The table below lists the work function and density of states near the Fermi level of 11 films with (110) faces, all calculated with optB86b-vdW in VASP. Structural relaxation was done beforehand, with PBEsol.

```
crystal          crystal structure                    film  work function (eV)  DOS within 0.2 eV of the Fermi level (states/eV per atom)
MnCo(110)                CsCl type                   4.0 Å                4.86                                                      1.601
FeCo2NiB2(110)                Fmm2                   7.2 Å                4.85                                                      0.937
FeNi(110)                   P4/mmm                   8.7 Å                4.82                                                      0.892
Re2Si(110)                  I4/mmm                  10.3 Å                4.75                                                      0.640
Al2Pt(110)            antifluorite                   6.3 Å                4.73                                                      0.544
Ti2Ni2GeSn(110)                  –  8 Å, Sn at the surface                4.70                                                      0.698
Ti2TaAl3(110)                 Pmmm                   4.6 Å                4.66                                                      1.404
ZnAl2HgPd2(110)                  –  8 Å, Hg at the surface                4.31                                                      0.458
MgAu(110)                CsCl type                   9.2 Å                4.23                                                      0.349
Ta2N(110)                 I4_1/amd                   4.6 Å                4.05                                                      0.828
LiBi(110)                   P4/mmm                  16.5 Å                3.95                                                      0.297
```

By and large, the larger the work function, the higher the density of states near the Fermi level. Not every pair fits. With a work function of 4.75 eV, Re2Si(110) is ahead of Ti2TaAl3(110) at 4.66 eV, but its density of states near the Fermi level of 0.640 states/eV per atom is lower than the 1.404 states/eV per atom of Ti2TaAl3(110).

Likewise, the work function of Al2Pt(110) is larger than that of Ta2N(110), 4.73 eV compared with 4.05 eV, and still its density of states near the Fermi level is lower: 0.544 states/eV per atom for Al2Pt(110), 0.828 states/eV per atom for Ta2N(110). With a work function of 4.86 eV against 4.85 eV, MnCo(110) and FeCo2NiB2(110) are close in that respect. Their densities of states near the Fermi level are not, at 1.601 states/eV per atom and 0.937 states/eV per atom.